Crystals of the NiAs type: lattice parameter a and maximum zone-centre phonon frequency without LO shift

Below are the lattice parameter a and maximum zone-centre phonon frequency without LO shift of 11 crystals of the NiAs type, all computed with LDA using SIESTA.

```
crystal  a (Å)  max. phonon at Γ, no LO shift (cm⁻¹)
SiC      2.843                                778.31
TaN      2.921                                694.04
NbN      2.947                                677.77
CuS      3.532                                292.13
NiAs     3.583                                295.78
TiAs     3.588                                296.32
MgS      3.611                                421.22
PtGe     3.811                                212.21
NiTe     3.969                                222.38
PtSn     4.116                                194.12
PtSb     4.174                                187.26
```

Of all entries, SiC has the highest maximum zone-centre phonon frequency without LO shift (778.31 cm⁻¹) and PtSb the lowest maximum zone-centre phonon frequency without LO shift (187.26 cm⁻¹). A higher maximum zone-centre phonon frequency without LO shift tends to go with a smaller lattice parameter a. Compare MgS and CuS: the maximum zone-centre phonon frequency without LO shift of MgS is higher (421.22 cm⁻¹ against 292.13 cm⁻¹), but its lattice parameter a is larger (3.611 Å against 3.532 Å).